Below you will find outward shift of the neighbours and maximum shift of a host atom of 11 zinc vacancies in crystals that contain oxygen. The numbers come from SevenNet-l3i5 calculations run in SevenNet 0.13.0.

| crystal | crystal structure | defect | mean outward shift of neighbours (Å) | max. shift of a host atom (Å) |
|---|---|---|---|---|
| MgZnO2 | P3m1 | Zn vacancy (site 2 of 2), cell of 31 atoms | 0.273 | 0.53 |
| MgZn5O6 | P3m1 | Zn vacancy (site 5 of 5), cell of 35 atoms | 0.380 | 0.40 |
| MgZnSiO4 | I2_12_12_1 | Zn vacancy, cell of 27 atoms | 0.176 | 0.30 |
| HfZnFe2O6 | R3 | Zn vacancy, cell of 39 atoms | 0.155 | 0.22 |
| Zn4SiSnO8 | F-43m | Zn vacancy, cell of 27 atoms | 0.106 | 0.20 |
| ZnO | zinc blende | Zn vacancy, cell of 31 atoms | 0.203 | 0.20 |
| Mg4Zn3O7 | Cm | Zn vacancy (site 3 of 3), cell of 27 atoms | 0.128 | 0.17 |
| ZnIn2O4 | spinel | Zn vacancy, cell of 27 atoms | 0.156 | 0.16 |
| Mg2ZnCdO4 | P4mm | Zn vacancy, cell of 31 atoms | 0.146 | 0.16 |
| Mg2ZnO3 | Immm | Zn vacancy, cell of 29 atoms | 0.110 | 0.14 |
| Zn2Ni3O8 | P6_3mc | Zn vacancy (4-fold site), cell of 25 atoms | 0.047 | 0.10 |

For maximum shift of a host atom, the range runs from 0.10 Å for the Zn vacancy in Zn2Ni3O8 up to 0.53 Å for the Zn vacancy in MgZnO2. Sorting by maximum shift of a host atom mostly sorts by outward shift of the neighbours as well: crystals with a larger maximum shift of a host atom generally show a larger outward shift of the neighbours. The Zn vacancy in Zn4SiSnO8 and the Zn vacancy in ZnIn2O4 are a case where it does not hold. The Zn vacancy in Zn4SiSnO8 has 0.20 Å for maximum shift of a host atom and the Zn vacancy in ZnIn2O4 has 0.16 Å, yet the outward shift of the neighbours of the Zn vacancy in Zn4SiSnO8 is smaller, at 0.106 Å against 0.156 Å.